# Calculated Young's modulus, transverse speed of sound, maximum zone-centre phonon frequency without LO shift and bulk modulus of crystals of two elements

This exercise uses calculated data for 11 crystals of two elements. The table gives Young's modulus, transverse speed of sound, maximum zone-centre phonon frequency without LO shift and bulk modulus, obtained with PBE in CP2K.

\begin{tabular}{lrrrr}
\hline
crystal & Young's modulus (GPa) & transverse speed of sound (km/s) & max. phonon at Γ, no LO shift (cm⁻¹) & bulk modulus (GPa) \\
\hline
CaH2 (fluorite) & 77.2 & 4.3 & 941.03 & 43.0 \\
InAs (zinc blende) & 64.2 & 2.2 & 200.77 & 48.6 \\
Ag2O (Pn-3m) & 13.2 & 0.8 & 515.19 & 68.2 \\
AgSe3 (Im-3m) & 77.4 & 2.1 & 157.62 & 68.4 \\
SiGe (zinc blende) & 134.4 & 3.9 & 399.02 & 73.6 \\
AlP (wurtzite) & 118.0 & 4.5 & 428.31 & 82.2 \\
TaHg3 (Cu3Au type) & 106.0 & 1.6 & 123.89 & 110.1 \\
PtS (P4\_2/mmc) & 94.9 & 1.9 & 458.75 & 130.6 \\
OsSe2 (Pnnm) & 229.9 & 3.0 & 294.29 & 141.9 \\
TcO3 (ReO3 type) & 296.2 & 5.1 & 627.23 & 212.2 \\
BN (wurtzite) & 850.0 & 10.5 & 1115.66 & 366.0 \\
\hline
\end{tabular}

Look at the column for the transverse speed of sound. Its largest entry, 10.5 km/s, is that of BN. Its smallest entry, 0.8 km/s, is that of Ag2O. Next we compare the transverse speed of sound with the Young's modulus. Crystals with a higher transverse speed of sound mostly have a higher Young's modulus as well. CaH2 and TaHg3 run against this tendency. Although CaH2 has the higher transverse speed of sound (4.3 km/s, compared with 1.6 km/s for TaHg3), its Young's modulus of 77.2 GPa is lower than the 106.0 GPa of TaHg3.